## Table of Debye temperature, bulk modulus and volume per atom for crystals of space group P2

Calculations with SevenNet-0 in SevenNet gave the Debye temperature, bulk modulus and volume per atom shown here for 14 crystals of space group P2.

| crystal | elastic Debye temperature (K) | bulk modulus (GPa) | volume per atom (Å³) |
|---|---|---|---|
| Cu5Au5Sn2 | 119.1 | 117.7 | 16.4 |
| InCuW2O8 | 305.4 | 109.6 | 12.2 |
| Zr2HfSi3O12 | 341.4 | 47.8 | 16.5 |
| LuScTa2O8 | 398.1 | 155.1 | 12.3 |
| YScTa2O8 | 402.5 | 144.4 | 12.6 |
| HfTiMo2Si8 | 403.1 | 176.4 | 14.4 |
| YScTaNbO8 | 411.8 | 137.6 | 12.7 |
| SiSn2PbO8 | 432.1 | 177.3 | 11.6 |
| Zr3HfO8 | 449.3 | 152.5 | 12.8 |
| HfSiSn2O8 | 511.3 | 198.0 | 11.2 |
| GeCO4 | 522.7 | 75.8 | 10.6 |
| SiGeSn2O8 | 603.3 | 205.4 | 10.4 |
| SiGe2SnO8 | 646.4 | 209.1 | 9.8 |
| SiCO4 | 734.9 | 90.4 | 9.9 |

SiGe2SnO8 has the smallest volume per atom in the table, at 9.8 Å³. The largest volume per atom, 16.5 Å³, is found for Zr2HfSi3O12. The table shows a tendency for the volume per atom to be smaller in crystals whose Debye temperature is higher. The tendency does not hold in every case. Compare HfTiMo2Si8 and InCuW2O8: the former has the higher Debye temperature (403.1 K against 305.4 K), but its volume per atom is larger (14.4 Å³ against 12.2 Å³). Splitting the table into the 3 crystals that contain germanium and the rest gives a mean volume per atom of 10.3 Å³ for the first group and 13.0 Å³ for the second.